A survey of maximum atomic spin moment and volume per atom in crystals that contain cobalt

Here we compare 7 crystals that contain cobalt in terms of their maximum atomic spin moment and volume per atom. The values were computed with PBE+U, using VASP 6.6.1.

```json
[
  {"crystal": "V4Co3O6F6", "structure": "C2", "max. spin moment of an atom (μB)": 2.75, "volume per atom (Å³)": 13.79},
  {"crystal": "Fe2CoF9", "structure": "P-3m1", "max. spin moment of an atom (μB)": 4.39, "volume per atom (Å³)": 14.49},
  {"crystal": "CrCo4SnO8", "structure": "Imm2", "max. spin moment of an atom (μB)": 2.70, "volume per atom (Å³)": 11.24},
  {"crystal": "K4CaCo3F12", "structure": "P-1", "max. spin moment of an atom (μB)": 2.79, "volume per atom (Å³)": 15.85},
  {"crystal": "Co2PdF6", "structure": "Cmce", "max. spin moment of an atom (μB)": 2.78, "volume per atom (Å³)": 12.51},
  {"crystal": "GdGaCo", "structure": "Pnma", "max. spin moment of an atom (μB)": 6.96, "volume per atom (Å³)": 21.07},
  {"crystal": "Al4CoO7", "structure": "C2/c", "max. spin moment of an atom (μB)": 2.75, "volume per atom (Å³)": 11.66}
]
```

The maximum atomic spin moment spans a range from 2.70 μB for CrCo4SnO8 to 6.96 μB for GdGaCo. As a rule, crystals with a larger volume per atom also tend to have a larger maximum atomic spin moment, though the tendency is not strict. One exception is V4Co3O6F6: its volume per atom of 13.79 Å³ is larger than that of Co2PdF6 (12.51 Å³), but its maximum atomic spin moment, 2.75 μB, is smaller than the 2.78 μB of Co2PdF6. For the 3 crystals that contain oxygen, the maximum atomic spin moment averages 2.73 μB. The other crystals in the table average 4.23 μB.